# The densities of states near the Fermi level of crystals of three elements

Using LDA calculations run in GPAW, the densities of states near the Fermi level were determined for 13 crystals of three elements. The results are shown below. The crystal structures were not relaxed with the method used for the properties but, in a preceding step, with PBEsol. Unlike the other columns, the mean atomic mass does not come from the calculations. It is fixed by the formula of each crystal.

```
crystal    structure  DOS within 0.2 eV of the Fermi level (states/eV per atom)  mean atomic mass (u)
Pt2SiPb       Pmc2_1                                                       0.43                156.36
Si3Sn3Pb4         Cm                                                       0.15                126.92
Cu3AuGe4        P2/m                                                       0.34                 84.77
Cu6AsP        P4/mmm                                                       0.29                 60.90
Mn5FeGe2        Amm2                                                       1.18                 59.47
WMoO4           Cmmm                                                       0.29                 57.30
Si2Se3S         Fmm2                                                       0.33                 54.19
ZrMoN2         P-3m1                                                       0.32                 53.80
Al4CuAg       P4/mmm                                                       0.30                 46.56
Si2Ge5C3          Cm                                                       0.28                 45.54
CoRuSi4         R-3m                                                       0.34                 45.39
Ti2NbAl3       P-3m1                                                       0.65                 44.93
Mg4ReN4        P-43m                                                       0.88                 37.72
```

Of the crystals listed, Mn5FeGe2 has the highest density of states near the Fermi level (1.18 states/eV per atom), while the lowest density of states near the Fermi level belongs to Si3Sn3Pb4 (0.15 states/eV per atom). No clear relation between the mean atomic mass and the density of states near the Fermi level is apparent in this table.